For 12 crystals that contain thallium, we calculated the longitudinal speed of sound and mean nearest-neighbour distance with PET-OMAD-S in UPET, and the results are collected below. No calculation is needed for the mean atomic mass, which is fixed by the chemical formula.

| crystal | longitudinal speed of sound (km/s) | mean atomic mass (u) | mean nearest-neighbour distance (Å) |
|---|---|---|---|
| Tl2Bi2Te3Se (Cm) | 2.5 | 161.1 | 3.088 |
| LuTlTe2 (R-3m) | 2.6 | 158.6 | 3.107 |
| TlAgTe (Pnma) | 2.5 | 146.6 | 2.940 |
| InTlTe2 (I4/mcm) | 2.3 | 143.6 | 3.008 |
| Tl2CdSnSb4 (Cm) | 3.0 | 140.9 | 2.817 |
| Ga2Tl2Te3Se (Cmmm) | 2.5 | 126.2 | 2.759 |
| Y3ZnTl2 (P-3m1) | 3.3 | 123.5 | 3.126 |
| GaTlAsP (R3m) | 3.9 | 95.0 | 2.439 |
| InTlN2 (Cm) | 4.4 | 86.8 | 2.178 |
| TlCu2S2 (I4/mmm) | 3.2 | 79.1 | 2.506 |
| Ga3InTl2P6 (P-4m2) | 4.5 | 76.5 | 2.428 |
| NaTlSb2S4 (C2/m) | 3.5 | 74.9 | 2.693 |

Crystals with a higher mean atomic mass mostly show a lower longitudinal speed of sound, with some exceptions. Comparing Tl2Bi2Te3Se and InTlTe2 shows an exception. The mean atomic mass is higher for Tl2Bi2Te3Se (161.1 u) than for InTlTe2 (143.6 u). The longitudinal speed of sound, however, is higher for Tl2Bi2Te3Se (2.5 km/s) than for InTlTe2 (2.3 km/s).

The same happens with LuTlTe2 and Ga2Tl2Te3Se: LuTlTe2 has the higher mean atomic mass (158.6 u vs 126.2 u), while its longitudinal speed of sound (2.6 km/s) is higher than that of Ga2Tl2Te3Se (2.5 km/s). In this set, InTlTe2 has the lowest longitudinal speed of sound, at 2.3 km/s, and Ga3InTl2P6 the highest longitudinal speed of sound, at 4.5 km/s. The 5 crystals that contain tellurium have a mean longitudinal speed of sound of 2.5 km/s, compared with 3.7 km/s for the rest.